Lattice parameters a of crystals of space group P-43m

For this part of the report we calculated the lattice parameters a of 14 crystals of space group P-43m using SCAN+rVV10 in VASP, and the results are collected in the table. Unlike the other columns, the mean atomic mass is taken from the formula and not from the calculations.

| crystal | a (Å) | mean atomic mass (u) |
|---|---|---|
| Ga3InAs4 | 5.76 | 77.96 |
| CaHF | 5.42 | 20.03 |
| Sc3InN4 | 4.89 | 38.21 |
| ScIn3N4 | 4.95 | 55.68 |
| Cd4Te3S | 6.34 | 108.06 |
| GaAl3As4 | 5.66 | 56.29 |
| In4BiAs3 | 6.22 | 111.63 |
| Al3GaSb4 | 6.15 | 79.71 |
| Zn3HgS4 | 5.48 | 65.62 |
| Li8Al3GaRh4 | 5.91 | 38.61 |
| Cd4TeS3 | 6.02 | 84.18 |
| In4Bi3As | 6.53 | 145.14 |
| ZnHg3S4 | 5.75 | 99.42 |
| GaIn3As4 | 5.96 | 89.23 |

Of all the crystals in the table, In4Bi3As has the largest lattice parameter a (6.53 Å) and Sc3InN4 the smallest (4.89 Å). When we compare the lattice parameter a with the mean atomic mass, we see that a larger lattice parameter a usually comes with a higher mean atomic mass. This does not hold for Al3GaSb4 and ZnHg3S4, though: the lattice parameter a of Al3GaSb4 is larger (6.15 Å compared with 5.75 Å), yet its mean atomic mass is lower than that of ZnHg3S4 (79.71 u compared with 99.42 u). The lattice parameter a is almost the same for Li8Al3GaRh4 (5.91 Å) and GaIn3As4 (5.96 Å), while the mean atomic mass differs clearly: 38.61 u against 89.23 u.